## Table of electron affinity and maximum atomic spin moment for films that contain potassium

All entries in the table come from PBEsol calculations in VASP 6.6.1 and give the electron affinity and maximum atomic spin moment of 6 films that contain potassium.

```
crystal,crystal structure,film,electron affinity (eV),max. spin moment of an atom (μB)
K2MnF4(001),I4/mmm,13.1 Å,1.052,4.5
KCrS2(11-20),R-3m,7.2 Å,3.182,3.0
CsKMnH6(110),F-43m,12.0 Å,3.133,3.0
KTiSe2(11-20),R3m,3.7 Å,3.266,0.8
KGdS2(11-20),R-3m,4.0 Å,2.942,6.8
KGdO2(11-20),R-3m,3.5 Å,1.410,6.8
```

The maximum atomic spin moment is usually smaller where the electron affinity is larger. KGdS2(11-20) runs against this trend: its electron affinity is larger than that of K2MnF4(001) (2.942 eV against 1.052 eV), yet its maximum atomic spin moment is larger (6.8 μB against 4.5 μB). KTiSe2(11-20) has the largest electron affinity (3.266 eV) and K2MnF4(001) the smallest electron affinity (1.052 eV).